For 7 crystals that contain nitrogen we calculated the effective hole mass and band gap with LDA, using GPAW, and collected the results in the table below. All crystal structures were first relaxed with rev-vdW-DF2, and the calculations were then done on those structures. The column with the mean atomic mass was not calculated. It is simply worked out from the chemical formula.

```json
[
  {"crystal": "MoSiN2Cl4", "structure": "Amm2", "mean atomic mass (u)": 36.7, "hole mass (mₑ)": 1.15, "band gap (eV)": 1.578},
  {"crystal": "InB2N3", "structure": "P6_3/mcm", "mean atomic mass (u)": 29.7, "hole mass (mₑ)": 1.04, "band gap (eV)": 2.249},
  {"crystal": "AlB5N6", "structure": "Cm", "mean atomic mass (u)": 13.8, "hole mass (mₑ)": 0.97, "band gap (eV)": 2.530},
  {"crystal": "BN", "structure": "Fmm2", "mean atomic mass (u)": 12.4, "hole mass (mₑ)": 0.91, "band gap (eV)": 3.222},
  {"crystal": "MoSiH4N2", "structure": "Amm2", "mean atomic mass (u)": 19.5, "hole mass (mₑ)": 0.87, "band gap (eV)": 1.271},
  {"crystal": "AlGaB2N4", "structure": "P-6m2", "mean atomic mass (u)": 21.8, "hole mass (mₑ)": 0.53, "band gap (eV)": 1.436},
  {"crystal": "Ge2IN", "structure": "Pmn2_1", "mean atomic mass (u)": 71.5, "hole mass (mₑ)": 0.42, "band gap (eV)": 0.656}
]
```

Across the table, a larger band gap tends to go with a lower mean atomic mass. Compare MoSiN2Cl4 with MoSiH4N2. Although MoSiN2Cl4 has the larger band gap (1.578 eV, against 1.271 eV), its mean atomic mass of 36.7 u is higher than the 19.5 u of MoSiH4N2. These results do not establish that every crystal in the set can be made, and some of them exist only on paper.